Crystals of space group I4mm that contain fluorine: formation energy and lattice parameter a

For this table we took 6 crystals of space group I4mm that contain fluorine and ran PET-MAD-S 1.6 calculations in UPET to get their formation energy and lattice parameter a. The mean atomic mass was simply worked out from each formula and was not part of the calculated results.

```json
[
  {"crystal": "Cs2PtCl5F", "mean atomic mass (u)": 73, "formation energy (eV/atom)": -1.6687, "a (Å)": 7.100},
  {"crystal": "Cs2PtClF5", "mean atomic mass (u)": 66, "formation energy (eV/atom)": -2.2589, "a (Å)": 6.825},
  {"crystal": "Cs2InAgClF5", "mean atomic mass (u)": 62, "formation energy (eV/atom)": -2.4639, "a (Å)": 6.657},
  {"crystal": "LuYCl5F", "mean atomic mass (u)": 58, "formation energy (eV/atom)": -2.8388, "a (Å)": 7.396},
  {"crystal": "Ba3CaCl4F4", "mean atomic mass (u)": 56, "formation energy (eV/atom)": -3.6081, "a (Å)": 6.079},
  {"crystal": "BaCa3Cl4F4", "mean atomic mass (u)": 40, "formation energy (eV/atom)": -3.5254, "a (Å)": 5.704}
]
```

Of all the crystals, Cs2PtCl5F had the highest formation energy, −1.6687 eV/atom, and Ba3CaCl4F4 had the lowest formation energy, −3.6081 eV/atom. Crystals whose mean atomic mass was higher usually had a formation energy that was higher as well, with some exceptions. Ba3CaCl4F4 and BaCa3Cl4F4 were among the cases that broke the trend. With 56 u, Ba3CaCl4F4 had a mean atomic mass that was higher than the 40 u of BaCa3Cl4F4, and still its formation energy of −3.6081 eV/atom was lower than the −3.5254 eV/atom of BaCa3Cl4F4. Whether each of these crystals can be made was not something these calculations could answer, and some of them exist only on paper.